## Crystals of two elements: minimum direct gap and volume per atom

Each row is one of 7 crystals of two elements. The columns give minimum direct gap and volume per atom. Every value was calculated with PBEsol, using Quantum ESPRESSO 7.5.

```
crystal  structure  minimum direct gap (eV)  volume per atom (Å³)
SiO2          Pccn                    5.586                  13.8
MgS       P4_2/mnm                    3.285                  23.5
LaCl3        Fm-3m                    2.799                  21.4
CsO           Immm                    1.828                  25.2
AlAs      P4_2/mnm                    1.547                  24.0
BaS2          C2/c                    1.476                  28.4
InP       P4_2/mnm                    0.707                  26.7
```

No crystal here exceeds BaS2 in volume per atom, at 28.4 Å³. None falls below SiO2, at 13.8 Å³. The volume per atom and the minimum direct gap tend to move in opposite directions. Crystals with a larger volume per atom mostly have a smaller minimum direct gap. Not every pair fits. For MgS, the volume per atom is 23.5 Å³, larger than the 21.4 Å³ of LaCl3. Its minimum direct gap of 3.285 eV is larger than the 2.799 eV of LaCl3.